The workflow computed band gaps for 11 crystals of space group I-42d. It used rev-vdW-DF2 as the method and VASP 6.6.1 as the program. The results are collected in the following table. Before these calculations, the structures had been relaxed with r2SCAN. Mean atomic masses are taken from the chemical formulas. They are not outputs of the calculations.

```
crystal     band gap (eV)  mean atomic mass (u)
MgGeBi2               0.0                 128.7
TlCuTe2               0.0                 130.8
Ti2GaPt2Sb            0.7                 112.9
SiS2                  3.1                  30.7
SiTe2                 1.1                  94.4
AgGaS2                1.0                  60.4
InAgSe2               0.0                  95.2
MgGeAs2               0.7                  61.7
MgGeP2                1.4                  39.7
MgGeSb2               0.2                  85.1
SiO2                  5.7                  20.0
```

The series MgGeP2 1.4 eV, MgGeAs2 0.7 eV, MgGeSb2 0.2 eV, MgGeBi2 0.0 eV replaces one element by the next one down its group. Each step lowers the band gap. The data show an inverse tendency. A larger band gap generally comes with a lower mean atomic mass. Compare SiTe2 with MgGeAs2. The band gap is 1.1 eV for SiTe2 and 0.7 eV for MgGeAs2, so it is larger for SiTe2. The mean atomic mass is 94.4 u for SiTe2 and 61.7 u for MgGeAs2, which is higher for SiTe2.